A table of density, formation energy and mean nearest-neighbour distance for crystals of space group P3m1 that contain phosphorus

Using PBE+D3(BJ) in the unnamed plane-wave code, we calculated the density, formation energy and mean nearest-neighbour distance of 10 crystals of space group P3m1 that contain phosphorus, and the results are listed below. For mean atomic mass, the formula is all that is needed, so this column is not a calculated property.

```
crystal    density (g/cm³)  formation energy (eV/atom)  mean atomic mass (u)  mean nearest-neighbour distance (Å)
Y2Bi2PCl              6.54                       -0.79                110.37                                 2.93
ZrHf3P4I4             6.65                       -0.92                104.85                                 2.68
Zr3HfP4I4             5.71                       -0.95                 90.30                                 2.68
MgCdPI                4.01                       -0.49                 73.65                                 2.56
VPSe2S2               4.58                       -0.32                 50.66                                 2.42
Ga2PN                 5.22                        0.02                 46.11                                 2.15
SiGeP2                2.97                       -0.05                 40.67                                 2.29
Al2PN                 3.04                       -0.49                 24.74                                 2.11
Al3B5P8               2.58                        0.03                 23.92                                 2.04
LiPO2                 2.45                       -1.51                 17.48                                 1.81
```

At the top end of the mean nearest-neighbour distance range sits Y2Bi2PCl with 2.93 Å, and at the bottom end sits LiPO2 with 1.81 Å. A larger mean nearest-neighbour distance mostly comes with a higher mean atomic mass in this table, though not in every case. Exceptions exist. For SiGeP2, the mean nearest-neighbour distance is 2.29 Å and the mean atomic mass 40.67 u, for Ga2PN they are 2.15 Å and 46.11 u, so the mean nearest-neighbour distance of SiGeP2 is larger while its mean atomic mass is lower.